# Films with (010) faces, calculated ionisation energy, band gap and electron affinity

The table lists 11 films with (010) faces with their ionisation energy, band gap and electron affinity, calculated with HSE06@PBE in GPAW. The calculations used structures previously relaxed with PBE.

| crystal | crystal structure | film | ionisation energy (eV) | band gap (eV) | electron affinity (eV) |
|---|---|---|---|---|---|
| TaNO(010) | P2_1/c | 7.6 Å | 4.067 | 1.80 | 2.27 |
| Ca4AsPI2(010) | C2/m | 4.4 Å | 4.441 | 2.19 | 2.25 |
| YInB2N4(010) | Cm | 5.8 Å | 5.153 | 1.89 | 3.27 |
| Ga4As3P(010) | Cm | 6.0 Å | 5.485 | 0.96 | 4.53 |
| Al2SbP(010) | Cm | 8.3 Å | 5.585 | 1.64 | 3.95 |
| AlGa2As3(010) | Imm2 | 6.1 Å | 5.622 | 0.97 | 4.66 |
| AlBN2(010) | Cm | 5.4 Å | 5.927 | 3.32 | 2.61 |
| Zn4TeSeS2(010) | Cm | 8.1 Å | 6.383 | 2.96 | 3.43 |
| GaAlN2(010) | Cm | 6.3 Å | 6.751 | 3.45 | 3.30 |
| AlGa2N3(010) | Imm2 | 9.5 Å | 6.753 | 3.18 | 3.57 |
| Zr2SO3(010) | – | 10 Å, S at the surface | 7.615 | 3.60 | 4.01 |

Zr2SO3(010) has the highest ionisation energy (7.615 eV) and TaNO(010) the lowest ionisation energy (4.067 eV). A higher ionisation energy tends to go with a larger band gap, though not in every case. Against the tendency, the band gap of AlGa2As3(010) is smaller than that of Ca4AsPI2(010) (0.97 eV against 2.19 eV), although AlGa2As3(010) has the higher ionisation energy (5.622 eV against 4.441 eV).